### Mean nearest-neighbour distance, surface energy and work function for a set of films with (11-20) faces

The table lists 9 films with (11-20) faces with their mean nearest-neighbour distance, surface energy and work function. We calculate all values with r2SCAN in the unnamed plane-wave code.

```
crystal	crystal structure	film	mean nearest-neighbour distance (Å)	surface energy (J/m²)	work function (eV)
ZrTiC2(11-20)	R-3m	8.0 Å	2.15	3.5	3.7
Hf2Ti2C3N(11-20)	R-3m	6.3 Å	2.05	3.3	3.2
VMoN2(11-20)	P-6m2	4.2 Å	1.99	2.9	4.0
HfTiNbN3(11-20)	P3m1	9.3 Å	2.07	2.5	3.1
ZnBe6Ni(11-20)	R-3m	5.5 Å	2.21	1.8	5.0
Al6NiCuPt2(11-20)	P3m1	4.1 Å	2.48	1.6	4.7
TaGe2(11-20)	P6_222	9.1 Å	2.62	1.5	4.2
ThCd2(11-20)	P6/mmm	7.5 Å	3.08	1.0	4.0
PdTe(11-20)	NiAs type	8.3 Å	2.69	0.5	4.8
```

As a rule, a larger mean nearest-neighbour distance comes with a lower surface energy. The rule is a tendency, not a law. VMoN2(11-20) has a mean nearest-neighbour distance of 1.99 Å and a surface energy of 2.9 J/m². ZrTiC2(11-20) has a larger mean nearest-neighbour distance, 2.15 Å. Its surface energy, 3.5 J/m², is nonetheless higher. This pair goes against the trend. PdTe(11-20) shows the lowest surface energy, 0.5 J/m². ZrTiC2(11-20) shows the highest, 3.5 J/m². The mean surface energy is 3.1 J/m² for the 3 crystals that contain titanium and 1.6 J/m² for all others.